## Properties of crystals of space group I-4m2: volume per atom and elastic constant C33

Calculations with SevenNet-0+D3(BJ) in SevenNet 0.13.0 supplied the volume per atom and elastic constant C33 shown below for 7 crystals of space group I-4m2.

```
crystal     volume per atom (Å³)  C33 (GPa)
ZrHfSe4                     25.2         37
ZrHfS4                      22.3         50
ZrHfO4                      14.4        213
Lu2AsPO8                    12.0        341
Hf2SiSnO8                   12.0        409
ScTaSiGeO8                  10.9        425
HfSi2SnO8                   10.9        443
```

The elastic constant C33 ranges from 37 GPa for ZrHfSe4 to 443 GPa for HfSi2SnO8. The elastic constant C33 and the volume per atom broadly move in opposite directions: where the former is higher, the latter is usually smaller. Among the entries, 3 crystals contain zirconium. Their mean elastic constant C33 is 100 GPa, while that of the others is 404 GPa.